### Maximum atomic spin moment and defect formation energy of point defects in crystals that contain cobalt

Below you'll find maximum atomic spin moment and defect formation energy of 20 point defects in crystals that contain cobalt, as calculated with PBEsol in Quantum ESPRESSO 7.5.

| crystal | crystal structure | defect | max. spin moment of an atom (μB) | defect formation energy (eV) |
|---|---|---|---|---|
| ZrCo2Si2 | I4/mmm | Si-on-Zr antisite, cell of 25 atoms | 0.13 | 4.4 |
| Na2AlCoO4 | C2/m | Co vacancy, cell of 31 atoms | 0.78 | 4.0 |
| LaCo2P2 | I4/mmm | La vacancy, cell of 24 atoms | 0.31 | 3.8 |
| NbCo3 | Cu3Au type | Nb vacancy, cell of 31 atoms | 1.14 | 3.5 |
| AlFeCo2 | Heusler | Fe vacancy, cell of 31 atoms | 2.73 | 2.7 |
| TaCoW2 | F-43m | W vacancy (next to 4 Co and 4 W), cell of 31 atoms | 1.28 | 2.6 |
| CaCo2As2 | I4/mmm | As-on-Co antisite, cell of 25 atoms | 0.66 | 2.3 |
| Co2GeO4 | spinel | Co-on-Ge antisite, cell of 28 atoms | 2.50 | 2.1 |
| CoNi3 | Cmmm | Ni vacancy (next to 2 Co and 10 Ni), cell of 31 atoms | 1.82 | 1.7 |
| CoNiSi4 | P4/mmm | Co-on-Si antisite, cell of 24 atoms | 1.40 | 1.4 |
| Al3CoNiIr | P4mm | Ni vacancy, cell of 23 atoms | 0.39 | 1.2 |
| Al3CoCu2 | P4/mmm | Cu vacancy, cell of 23 atoms | 0.57 | 0.3 |
| TaCo4Mo | F-43m | Co-on-Mo antisite, cell of 24 atoms | 1.45 | 0.2 |
| Al4Co2NiIr | Pmm2 | Co-on-Ni antisite, cell of 32 atoms | 0.32 | 0.1 |
| FeCo | CsCl type | Fe-on-Co antisite, cell of 32 atoms | 2.76 | 0.0 |
| Co | fcc | N interstitial, cell of 28 atoms | 1.70 | 0.0 |
| Fe3Co2Ni | P4/mmm | Co-on-Ni antisite, cell of 24 atoms | 2.75 | -0.2 |
| Al2Co | CdI2 type | Al-on-Co antisite, cell of 27 atoms | 0.00 | -0.2 |
| MnFeCo3Ni3 | R-3m | Fe-on-Mn antisite, cell of 32 atoms | 2.78 | -0.3 |
| HfCoSi | Imm2 | Co interstitial, −0.75% biaxial strain in the (110) plane, cell of 25 atoms | 0.00 | -2.0 |

There's no obvious connection between maximum atomic spin moment and defect formation energy in these numbers. The maximum atomic spin moment of the Fe vacancy in AlFeCo2 (2.73 μB) is close to that of the Fe-on-Mn antisite in MnFeCo3Ni3 (2.78 μB). Their defect formation energy, however, is 2.7 eV and -0.3 eV respectively.